Computed surface energy and work function of selected films with (100) faces that contain platinum

This table gives calculated values of the surface energy and work function for 10 films with (100) faces that contain platinum. All calculations were carried out with PBEsol in Quantum ESPRESSO.

| crystal | crystal structure | film | surface energy (J/m²) | work function (eV) |
|---|---|---|---|---|
| PtPb4(100) | P4/nbm | 13.4 Å | 0.67 | 3.87 |
| NiPt2Te3(100) | C2/m | 8.3 Å | 0.62 | 4.79 |
| Sr2CdPt2(100) | Immm | 9.1 Å | 0.85 | 3.04 |
| PtSi(100) | Pnma | 16.8 Å | 1.75 | 5.08 |
| Co2PtIr(100) | I-4m2 | 7.3 Å | 2.77 | 5.18 |
| Pt2SiGe(100) | Pmn2_1 | 9.1 Å | 1.55 | 4.94 |
| Ni5Pt(100) | C2/m | 12.2 Å | 2.46 | 5.22 |
| AlCoPt(100) | I4mm | 6.9 Å | 2.01 | 4.78 |
| PtIrSi2(100) | Pmn2_1 | 7.1 Å | 2.19 | 4.96 |
| PtRu(100) | Pmn2_1 | 5.4 Å | 2.87 | 5.01 |

- The surface energy and the work function broadly move together. A crystal with a higher surface energy will usually have a larger work function, though not always.
- Compare Sr2CdPt2(100) with NiPt2Te3(100): Sr2CdPt2(100) has the higher surface energy (0.85 J/m² against 0.62 J/m²) but the smaller work function (3.04 eV against 4.79 eV).
- At the top of the range for work function is Ni5Pt(100), with 5.22 eV. At the bottom is Sr2CdPt2(100), with 3.04 eV.